### Crystals that contain aluminium compared by elastic constant C12 and minimum optical phonon frequency

The table below gives the calculated elastic constant C12 and minimum optical phonon frequency of 13 crystals that contain aluminium, obtained with PET-MAD-S 1.6 in UPET 0.3.1.

```
crystal            C12 (GPa)  min. optical phonon at Γ (cm⁻¹)
Al3B2As3P2 (R3m)       45.57                             63.1
Li2AlTl (Heusler)      31.49                            126.8
AlGa2In3P6 (P3m1)      51.12                             38.6
CaAl2 (P6/mmm)         21.25                            138.5
Al3B2As2N3 (R3m)      128.67                             48.5
AlAuSn2 (P-3m1)        54.52                             80.4
AlB3AsP3 (P3m1)        45.86                             97.2
SrAlS2F (P4/mmm)       66.76                            107.0
NbAlPtRu (P4mm)       180.58                             94.7
AlGa4BiN6 (P3m1)      110.01                             37.7
TiNbAlC (R3m)          65.77                            194.6
Ta4Al3 (P6/mmm)       123.79                             90.8
Al3Ga4As4P3 (R3m)      41.90                             38.1
```

Knowing the elastic constant C12 of a crystal here says little about its minimum optical phonon frequency.